# Calculated band gap and mean nearest-neighbour distance of crystals of space group P-4m2

Calculations with PBE in SIESTA 5.4.2 give the band gap and mean nearest-neighbour distance of the 15 crystals of space group P-4m2 listed in the table below.

| crystal | band gap (eV) | mean nearest-neighbour distance (Å) |
|---|---|---|
| TiTaO4 | 0.000 | 1.985 |
| AlGa2AsN4 | 0.000 | 1.989 |
| GaInN2 | 0.198 | 2.052 |
| AlBAs2 | 0.765 | 2.248 |
| GaBAs2 | 0.657 | 2.252 |
| Al2Ni2CuRu | 0.000 | 2.424 |
| ZrTiS4 | 0.243 | 2.497 |
| MgHgS2 | 1.301 | 2.501 |
| GePb2C | 0.000 | 2.522 |
| Y3Ge2F | 0.000 | 2.637 |
| Li4Cu2GeSb | 0.000 | 2.641 |
| TiAl2GaSb4 | 0.000 | 2.715 |
| Al2GaInSb4 | 0.303 | 2.732 |
| Mg4Te3Se | 2.232 | 2.759 |
| Pb2TeSe | 0.503 | 3.055 |

In this set of crystals, knowing the band gap tells us little about the mean nearest-neighbour distance. The two show no clear connection.

The band gaps here come from PBE, which usually gives values smaller than measured ones.